# Maximum zone-centre phonon frequency without LO shift, minimum optical phonon frequency and volume per atom across crystals that contain indium

The table lists maximum zone-centre phonon frequency without LO shift, minimum optical phonon frequency and volume per atom for 13 crystals that contain indium, calculated at the SevenNet-0 level with SevenNet 0.13.0. Mean atomic masses are taken from the formulas rather than computed.

\begin{tabular}{lrrrrr}
\hline
crystal & structure & max. phonon at Γ, no LO shift (cm⁻¹) & min. optical phonon at Γ (cm⁻¹) & mean atomic mass (u) & volume per atom (Å³) \\
\hline
In2CuAu3 & P4mm & 147.83 & 33.7 & 147.35 & 18.688 \\
InAuTeSe & R3m & 185.65 & 18.4 & 129.59 & 31.419 \\
KInPt & half-Heusler & 157.35 & 78.8 & 116.33 & 27.909 \\
In7Cu4Sb & R3m & 136.78 & 20.2 & 98.31 & 22.234 \\
HfNbIn2Si2 & P-3m1 & 211.33 & -38.9 & 92.87 & 19.003 \\
In3SbAsN & P3m1 & 440.42 & 24.0 & 92.52 & 26.352 \\
In6AsP5 & C222 & 321.48 & 62.3 & 76.56 & 26.792 \\
La2Sc4GaInN8 & Cmmm & 657.39 & -102.8 & 47.14 & 13.246 \\
InFeO3 & R-3 & 581.18 & 124.8 & 43.73 & 11.936 \\
InCuF4 & Cmmm & 402.51 & -67.8 & 42.39 & 14.665 \\
InCu2BO4 & I-4 & 813.29 & -67.2 & 39.59 & 11.133 \\
Al3In2N5 & Immm & 630.78 & -278.5 & 38.06 & 10.601 \\
AlInO3 & Cc & 769.14 & 92.5 & 37.96 & 15.504 \\
\hline
\end{tabular}

Among these crystals, InAuTeSe shows the largest volume per atom and Al3In2N5 the smallest, with 31.419 Å³ and 10.601 Å³. A larger volume per atom tends to go with a higher mean atomic mass.

One departure: In6AsP5 exceeds In2CuAu3 in volume per atom (26.792 Å³ against 18.688 Å³), while its mean atomic mass of 76.56 u is lower than the 147.35 u of In2CuAu3. A further exception is AlInO3: its volume per atom is larger than that of InFeO3 (15.504 Å³ vs. 11.936 Å³), yet its mean atomic mass is lower (37.96 u vs. 43.73 u). In2CuAu3 and HfNbIn2Si2 have nearly the same volume per atom (18.688 Å³ and 19.003 Å³) but clearly different mean atomic masses (147.35 u and 92.87 u). Averaged over the 3 crystals that contain oxygen, the volume per atom is 12.858 Å³. The remaining crystals average 21.091 Å³.

Phonon frequencies listed as negative are imaginary, so the structure in this form is not dynamically stable. Whether every one of these crystals can be made is not shown by these calculations. Some exist only on paper.